# Formation energy, band gap and lattice parameter a for a set of crystals of space group I-42m that contain sulfur

Listed here are the formation energy, band gap and lattice parameter a of 14 crystals of space group I-42m that contain sulfur, as obtained from PBEsol calculations run in Quantum ESPRESSO 7.5. The mean atomic mass in the table is not a result of the calculations. It follows directly from the formula.

| crystal | formation energy (eV/atom) | band gap (eV) | a (Å) | mean atomic mass (u) |
|---|---|---|---|---|
| Na3AsS4 | −0.695 | 2.121 | 6.2602 | 34.02 |
| Na2SrSiS4 | −1.306 | 2.988 | 7.0909 | 36.24 |
| MgCu2SiS4 | −0.751 | 1.647 | 5.3719 | 38.47 |
| Li2ZnSnS4 | −0.907 | 1.746 | 5.3886 | 40.78 |
| Na2SrGeS4 | −1.172 | 2.453 | 7.1621 | 41.81 |
| Na2SrSnS4 | −1.160 | 2.329 | 7.2949 | 47.57 |
| Cu3AsS4 | −0.245 | 0.000 | 5.2275 | 49.23 |
| Na2SrPbS4 | −1.000 | 1.638 | 7.3567 | 58.63 |
| InCd2CuS4 | −0.566 | 0.242 | 5.6264 | 66.43 |
| ZnAu2GeS4 | −0.233 | 0.000 | 5.3680 | 82.52 |
| BaSrPb2S6 | −0.962 | 0.000 | 6.9215 | 83.17 |
| HfZnAu2S4 | −0.585 | 0.918 | 5.6389 | 95.76 |
| Au3AsS4 | 0.103 | 0.000 | 5.5778 | 99.26 |
| Pt4TeS3 | −0.281 | 0.267 | 5.0623 | 125.51 |

The lattice parameter a ranges from 5.0623 Å for Pt4TeS3 to 7.3567 Å for Na2SrPbS4. If one sorts the crystals by lattice parameter a, the formation energy mostly moves the other way: a larger lattice parameter a tends to come with a lower formation energy. Compare Na2SrPbS4 with Na2SrSiS4. The lattice parameter a of Na2SrPbS4 is larger (7.3567 Å against 7.0909 Å), while its formation energy is higher (−1.000 eV/atom against −1.306 eV/atom), contrary to the tendency. The series Na2SrSiS4 7.0909 Å, Na2SrGeS4 7.1621 Å, Na2SrSnS4 7.2949 Å, Na2SrPbS4 7.3567 Å replaces one element by the next heavier member of its group each time. The lattice parameter a grows with every replacement. As a rule, PBEsol yields band gaps below the measured values.